Calculated mean nearest-neighbour distance and refractive index of crystals that contain hafnium

Below are 8 crystals that contain hafnium. For each one, unnamed-code calculations at the PBEsol level give the mean nearest-neighbour distance and refractive index shown.

```
crystal            structure  mean nearest-neighbour distance (Å)  long-wavelength refractive index
HfSnO3      cubic perovskite                                2.223                             2.768
Ba2HfPbO6               I4/m                                2.220                             2.296
Ba3HfTi2O9              Cmmm                                2.144                             2.437
HfO2                    Pnma                                2.135                             2.405
ZrHfO4                 I-4m2                                2.060                             2.081
HfSn3O8                   P2                                2.037                             2.172
HfSi3O8                 Immm                                1.807                             2.001
HfSiO4              I4_1/amd                                1.711                             2.000
```

In general, a higher refractive index goes with a larger mean nearest-neighbour distance in this table. Ba3HfTi2O9 does not fit this tendency: its refractive index is higher than that of Ba2HfPbO6 (2.437 against 2.296), yet its mean nearest-neighbour distance is smaller, 2.144 Å against 2.220 Å.